Set: 7 crystals of space group R3m. Quantities: minimum direct gaps. Source: revPBE+D3(BJ) calculations in CP2K. Geometry relaxation was done separately, using PBE. The mean atomic mass is not a calculated result. It follows from the formula.

```
crystal     mean atomic mass (u)  minimum direct gap (eV)
ZnCdSe2                     83.9                     0.74
Ga2AsP                      61.3                     0.74
Ga5As2P3                    59.1                     0.86
Al2GaIn2P5                  50.8                     1.02
Al2AsP                      40.0                     2.12
Al5As2P3                    37.8                     2.25
Si4SnC5                     29.1                     2.68
```

The 3 crystals that contain gallium have a mean minimum direct gap of 0.87 eV. The rest average 1.95 eV. In most cases, where the mean atomic mass is higher, the minimum direct gap is smaller.